Density and volume per atom for a set of crystals of space group I4_1/amd

Calculated with PBEsol in the unnamed code, the density and volume per atom of 12 crystals of space group I4_1/amd are collected in the table below. Unlike the other columns, the mean atomic mass is taken from the formula rather than calculated.

| crystal | mean atomic mass (u) | density (g/cm³) | volume per atom (Å³) |
|---|---|---|---|
| Pt | 195.1 | 19.7 | 16.46 |
| Hg | 200.6 | 13.4 | 24.87 |
| Hf | 178.5 | 13.4 | 22.19 |
| Tl | 204.4 | 11.3 | 30.16 |
| Ru | 101.1 | 11.2 | 14.95 |
| Mo2N | 68.6 | 9.7 | 11.75 |
| Zn | 65.4 | 6.8 | 16.07 |
| Se | 79.0 | 6.1 | 21.54 |
| Ti | 47.9 | 4.8 | 16.64 |
| Al | 27.0 | 2.4 | 18.78 |
| Mg | 24.3 | 1.6 | 25.14 |
| K | 39.1 | 0.8 | 78.46 |

Volume per atom ranges from 11.75 Å³ for Mo2N up to 78.46 Å³ for K. There is no evident trend linking volume per atom to density in the data below. Density is the mean atomic mass divided by the volume per atom. With mass in u and volume in Å³, multiplying by 1.6605 gives g/cm³.